## Calculated values of mean nearest-neighbour distance and effective electron mass for crystals that contain barium

The following table gives calculated values of the mean nearest-neighbour distance and effective electron mass for 13 crystals that contain barium. All calculations were carried out with r2SCAN in VASP.

```
crystal              mean nearest-neighbour distance (Å)  electron mass (mₑ)
BaSrHf2O6 (Cmcm)                                  2.2070                0.54
BaCaSn2O6 (Fm-3m)                                 2.2094                0.22
BaCaHf2O6 (P4/mmm)                                2.2132                0.49
BaCaZr2O6 (I-42m)                                 2.2048                0.95
BaSr2Hf3O9 (P-3m1)                                2.2249                0.48
BaAg2SnS4 (I222)                                  2.5344                0.31
Ba3CaZr4O12 (P-42m)                               2.2218                0.70
BaScNbSnO6 (R3m)                                  2.1142                1.00
BaSnF6 (R-3)                                      2.0828                0.65
Ba2ZrPbO6 (I4/m)                                  2.2463                0.37
BaSr2Ti3O9 (P-3m1)                                2.1288                0.62
BaPdO3 (P6_3/mmc)                                 2.1844                1.06
Ba3HfTi2O9 (Amm2)                                 2.1081                0.97
```

The mean nearest-neighbour distance and the effective electron mass largely ran against each other: a larger mean nearest-neighbour distance usually came with a smaller effective electron mass. An exception was found in BaPdO3 and BaSnF6. Although the mean nearest-neighbour distance was larger for BaPdO3 (2.1844 Å) than for BaSnF6 (2.0828 Å), the effective electron mass of BaPdO3 was larger: 1.06 mₑ against 0.65 mₑ. Similarly, BaSr2Hf3O9 showed a larger mean nearest-neighbour distance than BaCaSn2O6 (2.2249 Å and 2.2094 Å, respectively) and nevertheless an effective electron mass that was larger (0.48 mₑ and 0.22 mₑ). Although BaCaSn2O6 and Ba3CaZr4O12 hardly differed in mean nearest-neighbour distance (2.2094 Å against 2.2218 Å), they differed clearly in effective electron mass, which was 0.22 mₑ for BaCaSn2O6 and 0.70 mₑ for Ba3CaZr4O12.